The table lists distance to the site's neighbours and change in volume per atom for 8 point defects in crystals that contain aluminium, all calculated with PBEsol in GPAW.

```
crystal      crystal structure                                                                defect  mean distance to neighbours (Å)  change in volume (%)
Al4C3                     R-3m  Si-doped, −1.5% biaxial strain in the (0001) plane, cell of 28 atoms                           2.2103                   3.5
Al3CuAs2Se2              P-4m2                                            Sn-doped, cell of 32 atoms                           2.6837                   2.1
TiNbAlC                  P-6m2                                                                25% Sn                           2.9926                   1.6
Ti3Nb3Al2C4               P3m1                                                                25% Hg                           3.0621                   1.5
Al7InN8                   P3m1                                                               12.5% C                           1.9876                   1.3
LiAlH4                   P-43m                                            Ge-doped, cell of 48 atoms                           1.5590                   0.8
Al5As3P2                 I-4m2                                            Ge-doped, cell of 30 atoms                           2.4950                   0.2
AlInAsP                     Pm                                            Mg-doped, cell of 24 atoms                           2.5169                  -0.7
```

The largest distance to the site's neighbours was found for Ti3Nb3Al2C4 with 25% Hg, at 3.0621 Å. The smallest distance to the site's neighbours was that of Ge-doped LiAlH4, at 1.5590 Å. In this set, distance to the site's neighbours and change in volume per atom appeared unrelated. A mean distance to the site's neighbours of 2.7550 Å was found for the 3 crystals that contain carbon, and of 2.2484 Å for the others.